Mean nearest-neighbour distance and minimum direct gap of crystals that contain cadmium

Here we look at 8 crystals that contain cadmium. For each one, PBE calculations in SIESTA gave the mean nearest-neighbour distance and minimum direct gap shown in the table.

```
crystal     structure  mean nearest-neighbour distance (Å)  minimum direct gap (eV)
MgCd2Te3        I-4m2                               2.8505                     1.17
ZnCd4Te5         Imm2                               2.8023                     0.68
Mg3CdSe2S2       P3m1                               2.5266                     2.18
CdTiO3            R32                               2.0271                     2.05
K2CdHgCl6      P4/mmm                               2.8330                     1.64
Mg2CdO3        I4/mmm                               2.1440                     2.19
K4CdP2           R-3m                               2.9232                     1.00
CdF2         fluorite                               2.3777                     3.49
```

Where the mean nearest-neighbour distance is larger, the minimum direct gap is usually smaller. An exception is MgCd2Te3: its mean nearest-neighbour distance is larger than that of ZnCd4Te5 (2.8505 Å against 2.8023 Å), yet its minimum direct gap is larger (1.17 eV against 0.68 eV). Start with the extremes: the mean nearest-neighbour distance is largest for K4CdP2, at 2.9232 Å, and smallest for CdTiO3, at 2.0271 Å.